For 15 crystals that contain zinc we calculated the mean nearest-neighbour distance and formation energy with MACE-MPA-0 in MACE, and the results are gathered in the table below. The mean atomic mass is included for reference and is fixed by the formula, not by any calculation.

```
crystal     structure  mean atomic mass (u)  mean nearest-neighbour distance (Å)  formation energy (eV/atom)
ZnBe3O4            Pm                  19.6                                 1.69                       −2.45
ZnBeO2             Cm                  26.6                                 1.74                       −2.18
Zn3P2O8        P2_1/c                  29.7                                 1.65                       −2.09
K4ZnP2           R-3m                  40.5                                 2.82                       −0.41
Mg3ZnSe2S2       P3m1                  45.0                                 2.49                       −1.16
Li4ZnAg2Ge        R3m                  47.7                                 2.68                       −0.27
La2TiZnO6         R-3                  48.7                                 2.07                       −3.13
Zn4SeS3          Amm2                  54.6                                 2.37                       −0.78
BaZnO2         P3_121                  58.7                                 2.14                       −2.14
ZnGaFe6          P2/m                  58.8                                 2.50                        0.01
ZnCd2SnO4        P3m1                  59.1                                 2.15                       −1.19
ZnBi2O6        Pmn2_1                  64.4                                 2.12                       −1.00
ZnSnAsP          P3m1                  72.5                                 2.49                       −0.17
ZnPb3Se4         R-3m                 125.4                                 2.97                       −0.50
HgZnTe2           R3m                 130.3                                 2.74                       −0.32
```

The formation energy ranges from −3.13 eV/atom for La2TiZnO6 up to 0.01 eV/atom for ZnGaFe6. As a rule of thumb for this table, a higher formation energy goes along with a larger mean nearest-neighbour distance, though not in every case.

One exception to this is ZnGaFe6, which has a higher formation energy than ZnPb3Se4 (0.01 eV/atom against −0.50 eV/atom), yet its mean nearest-neighbour distance of 2.50 Å is smaller than the 2.97 Å of ZnPb3Se4. A further exception is found in Zn3P2O8 and La2TiZnO6, where Zn3P2O8 has the higher formation energy of the two (−2.09 eV/atom versus −3.13 eV/atom) while its mean nearest-neighbour distance (1.65 Å) is smaller than that of La2TiZnO6 (2.07 Å). Splitting the table helps here: the 7 crystals that contain oxygen reach a mean formation energy of −2.03 eV/atom, and the remaining ones −0.45 eV/atom.

It should be kept in mind that some of these crystals exist only on paper, and calculations like these cannot show whether they can be made.